For 10 crystals of two elements, the following table gives the minimum direct gap, Young's modulus, Debye temperature and longitudinal speed of sound. These values come from calculations with LDA, carried out in CP2K.

| crystal | structure | minimum direct gap (eV) | Young's modulus (GPa) | elastic Debye temperature (K) | longitudinal speed of sound (km/s) |
|---|---|---|---|---|---|
| SnS2 | I-42d | 1.6 | 34 | 206.89 | 3.206 |
| CdTe | zinc blende | 0.7 | 41 | 166.03 | 3.321 |
| CdS | zinc blende | 0.9 | 50 | 222.99 | 4.247 |
| Si5Ge3 | Amm2 | 0.5 | 112 | 424.78 | 6.341 |
| AlP | zinc blende | 3.2 | 125 | 552.52 | 8.014 |
| ScN | P6_3/mmc | 1.0 | 194 | 625.30 | 8.572 |
| AlN | zinc blende | 4.6 | 318 | 942.81 | 10.574 |
| GeC | P3m1 | 3.5 | 396 | 763.98 | 8.305 |
| SiO2 | rutile | 5.7 | 539 | 1196.71 | 11.794 |
| SiC7 | P-43m | 3.0 | 821 | 1773.06 | 15.585 |

On the whole, the minimum direct gap and the Debye temperature rise together: where the minimum direct gap is larger, the Debye temperature is mostly higher too, with some exceptions. SnS2 and Si5Ge3 run against this tendency. SnS2 has the larger minimum direct gap (1.6 eV against 0.5 eV), while its Debye temperature of 206.89 K is lower than the 424.78 K of Si5Ge3. Of all the crystals in the table, SiO2 has the largest minimum direct gap, at 5.7 eV, whereas Si5Ge3 has the smallest minimum direct gap, at 0.5 eV.